Each row is one of 11 crystals of space group Pm that contain sulfur, with its calculated lattice parameter b, formation energy and density. The method was LDA, and the program was CP2K.

| crystal | b (Å) | formation energy (eV/atom) | density (g/cm³) |
|---|---|---|---|
| Ge6Te2Se3S | 3.950 | -0.18 | 5.91 |
| Bi2Sb2Te2Se3S | 4.131 | -0.21 | 7.09 |
| Bi2Sb2Te2SeS3 | 4.087 | -0.22 | 6.76 |
| GeSnSe2S2 | 3.601 | -0.30 | 5.31 |
| In4TeSeS2 | 4.084 | -0.49 | 5.99 |
| Ga4TeSeS2 | 3.787 | -0.49 | 4.64 |
| Zn2CdHgSe3S | 4.048 | -0.52 | 6.21 |
| Al4TeSeS2 | 3.765 | -0.67 | 3.14 |
| Mo4Te3S5 | 3.270 | -0.71 | 6.44 |
| Mo4Te2SeS5 | 3.240 | -0.80 | 6.33 |
| Mo4TeSe2S5 | 3.209 | -0.86 | 6.19 |

At the top for lattice parameter b stands Bi2Sb2Te2Se3S, with 4.131 Å. At the bottom stands Mo4TeSe2S5, with 3.209 Å. Where the lattice parameter b is larger, the formation energy is mostly higher too.

Exceptions exist. Take Zn2CdHgSe3S: its lattice parameter b, 4.048 Å, is larger than that of GeSnSe2S2, 3.601 Å. Yet its formation energy, -0.52 eV/atom, is lower than that of GeSnSe2S2, -0.30 eV/atom. The 3 crystals that contain molybdenum have a mean lattice parameter b of 3.240 Å. The others average 3.932 Å.